## Substitution energy and maximum gap near the Fermi level of point defects in crystals that contain lithium

Calculations with r2SCAN in VASP provide the substitution energy and maximum gap near the Fermi level of the 9 point defects in crystals that contain lithium shown in the table below.

| crystal | crystal structure | defect | substitution energy (eV) | max. gap near the Fermi level (eV) |
|---|---|---|---|---|
| LiNO3 | R-3c | Cl-doped, cell of 30 atoms | 2.460 | 1.517 |
| LiInTe2 | I-42d | Ga-doped, cell of 32 atoms | 0.188 | 1.949 |
| KLiNb2O6 | C2 | Zr-doped, cell of 30 atoms | 0.750 | 2.567 |
| Li3NbS4 | P-43m | Ag-doped, cell of 32 atoms | 1.935 | 2.807 |
| Li2Se | antifluorite | I-doped, cell of 48 atoms | 2.654 | 3.302 |
| LiTaO3 | R3c | Be-doped, cell of 40 atoms | 1.712 | 4.032 |
| LiHF2 | R-3m | S-doped, cell of 32 atoms | 6.748 | 5.248 |
| Cs2LiYCl6 | Fm-3m | Tl-doped, cell of 40 atoms | 2.526 | 5.471 |
| LiF | rock salt | S-doped, cell of 54 atoms | 8.220 | 7.126 |

The maximum gap near the Fermi level is largest for S-doped LiF, at 7.126 eV, and smallest for Cl-doped LiNO3, at 1.517 eV. The maximum gap near the Fermi level and the substitution energy rise together in most cases, though not in every pair of crystals. Zr-doped KLiNb2O6 departs from this trend. Its maximum gap near the Fermi level is larger than that of Cl-doped LiNO3 (2.567 eV against 1.517 eV), yet its substitution energy is lower (0.750 eV against 2.460 eV). The defects considered are neutral, and their energies refer to atoms exchanged with the pure elements.